For 16 films with (010) faces, the mean nearest-neighbour distance and density of states near the Fermi level given below were obtained from PBE calculations performed in VASP 6.6.1.

```
crystal,crystal structure,film,mean nearest-neighbour distance (Å),DOS within 0.2 eV of the Fermi level (states/eV per atom)
GaAlSb2(010),Cm,5.6 Å,2.868,0.363
ZrPtSi2(010),Pmn2_1,11.6 Å,2.522,0.415
HfTiVN3(010),Imm2,4.4 Å,2.098,0.469
Ca2ZnSn(010),Amm2,6.5 Å,2.951,0.500
Al6Co(010),Immm,7.5 Å,2.510,0.510
Al3Ni(010),Pnma,7.4 Å,2.393,0.512
Ru2AsP(010),Pmc2_1,12.9 Å,2.293,0.530
PdTeSe(010),C2/m,7.9 Å,2.538,0.533
Zr2CN(010),C2/m,6.6 Å,2.168,0.536
Fe2Sb3P(010),–,"13 Å, P at the surface",2.409,0.593
CoNiB2(010),Amm2,7.3 Å,1.923,0.606
NiPdTe4(010),C2/m,8.0 Å,2.571,0.638
TiSi(010),Cmmm,12.5 Å,2.633,0.687
W4Mo(010),Fmmm,9.0 Å,2.690,0.813
HfTiN(010),Cmmm,7.5 Å,2.128,0.958
CoNiCuSn(010),P2_1/m,8.6 Å,2.518,0.982
```

The density of states near the Fermi level of CoNiCuSn(010), 0.982 states/eV per atom, is the highest density of states near the Fermi level in the set. At the other end lies GaAlSb2(010), with 0.363 states/eV per atom. In this set, mean nearest-neighbour distance and density of states near the Fermi level do not appear to be related in any clear way.

The mean density of states near the Fermi level is 0.462 states/eV per atom among the 3 crystals that contain aluminium and 0.635 states/eV per atom among the remainder. HfTiVN3(010) and HfTiN(010) have nearly the same mean nearest-neighbour distance (2.098 Å and 2.128 Å), but their density of states near the Fermi level differs clearly: 0.469 states/eV per atom against 0.958 states/eV per atom.